**Crystals of space group I4/mmm that contain indium compared by density and volume per atom**

This table holds calculated values of density and volume per atom for 11 crystals of space group I4/mmm that contain indium. The calculations used PBE and were run in VASP 6.6.1. No calculation was needed for the mean atomic mass, which follows from the formula.

```
crystal   density (g/cm³)  mean atomic mass (u)  volume per atom (Å³)
Zn3In4O               3.8                    84                  37.0
Ga2InP3               5.1                    58                  18.7
In3Sb                 6.9                   117                  28.1
InTe2                 6.3                   123                  32.5
GaIn2As3              5.5                    87                  26.6
In3As                 6.7                   105                  25.8
In3B2H3               5.5                    46                  13.9
InW2                 15.0                   161                  17.8
In3P                  6.3                    94                  24.6
In2Ge                 6.8                   101                  24.6
TiIn5                 5.3                   104                  32.2
```

The density and the mean atomic mass tend to move together. Where the density is higher, the mean atomic mass is mostly higher too. An exception appears between In2Ge (density 6.8 g/cm³, mean atomic mass 101 u) and InTe2 (density 6.3 g/cm³, mean atomic mass 123 u). The density is higher for In2Ge, but its mean atomic mass is lower. The lower density of InTe2 relative to In2Ge comes from the room its atoms take up, 32.5 Å³ per atom versus 24.6 Å³, and this outweighs their higher mass. A further exception is In3B2H3: its density of 5.5 g/cm³ is higher than the 3.8 g/cm³ of Zn3In4O, yet its mean atomic mass (46 u) is lower than that of Zn3In4O (84 u). The atoms of Zn3In4O are heavier than those of In3B2H3, yet Zn3In4O has the lower density. This follows from its larger volume per atom, 37.0 Å³ compared with 13.9 Å³. Each step in In3P 6.3 g/cm³, In3As 6.7 g/cm³, In3Sb 6.9 g/cm³ takes one element one period further down its group, and each step raises the density.

Because PBE usually overestimates volumes slightly, the densities it gives tend to be slightly low.